Calculated mean nearest-neighbour distance, formation energy and density of crystals of two elements

For 9 crystals of two elements, the mean nearest-neighbour distance, formation energy and density were calculated with PET-OMat-S in UPET 0.3.1, and the results are collected in the table. Unlike the other columns, the mean atomic mass is not calculated but taken from the formula of each crystal.

```
crystal   structure  mean nearest-neighbour distance (Å)  formation energy (eV/atom)  mean atomic mass (u)  density (g/cm³)
Si5Ge2         Imma                                2.384                      0.0112                    41              3.2
MnNi      CsCl type                                2.522                     -0.0677                    57              7.6
HfH2         I4/mmm                                2.049                     -0.5050                    60             11.5
Ge7Pb          P3m1                                2.537                      0.1085                    89              5.7
Ge5Sn3           Pm                                2.608                      0.0479                    90              5.2
CuSn2        I4/mcm                                2.847                      0.0143                   100              7.9
PtRu3    Cu3Au type                                2.716                      0.0748                   125             14.6
AuSn4          Ccce                                2.925                     -0.0920                   134              8.4
Zr2Hf3         R-3m                                3.022                      0.1498                   144             10.6
```

Crystals with a higher mean atomic mass tend to have a larger mean nearest-neighbour distance as well. HfH2 and Si5Ge2 go against this tendency. The mean atomic mass of HfH2 is higher (60 u against 41 u), while its mean nearest-neighbour distance is smaller: 2.049 Å against 2.384 Å. Of the crystals in the table, Zr2Hf3 has the largest mean nearest-neighbour distance at 3.022 Å, and HfH2 has the smallest, at 2.049 Å.